## Crystals that contain molybdenum: transverse speed of sound, maximum zone-centre phonon frequency without LO shift and minimum optical phonon frequency from calculation

Using the unnamed code, the transverse speed of sound, maximum zone-centre phonon frequency without LO shift and minimum optical phonon frequency of the 11 crystals that contain molybdenum collected in this table were computed with PBEsol.

```
crystal            transverse speed of sound (km/s)  max. phonon at Γ, no LO shift (cm⁻¹)  min. optical phonon at Γ (cm⁻¹)
VMoC (P3m1)                                    4.48                                 685.5                            230.7
NbMo (P2_1/m)                                  2.93                                 251.6                            182.6
Mo2SbP (P-6m2)                                 3.47                                 408.7                            165.6
TaMoC2 (P-6m2)                                 4.09                                 732.5                            160.6
Ti2CuMo (P4/mmm)                               2.57                                 298.6                            137.5
ZrMoSi (Fmmm)                                  3.81                                 432.8                            133.6
HfNbMo2N4 (P2/m)                               4.33                                 610.9                            111.5
Ti3Ru2Mo (P4/mmm)                              3.25                                 347.8                            107.0
PtIrMo6 (Pm-3)                                 2.75                                 274.1                             94.8
TaCo2Mo (Cmmm)                                 2.59                                 263.3                             65.1
PdMoSi2 (P4/mmm)                               2.12                                 341.2                             50.3
```

There is a general tendency for the maximum zone-centre phonon frequency without LO shift to be higher where the transverse speed of sound is higher. Compared with PdMoSi2, NbMo has a higher transverse speed of sound (2.93 km/s vs. 2.12 km/s) and still a lower maximum zone-centre phonon frequency without LO shift (251.6 cm⁻¹ vs. 341.2 cm⁻¹), contrary to the trend. Across the table, the transverse speed of sound ranges from 2.12 km/s for PdMoSi2 to 4.48 km/s for VMoC.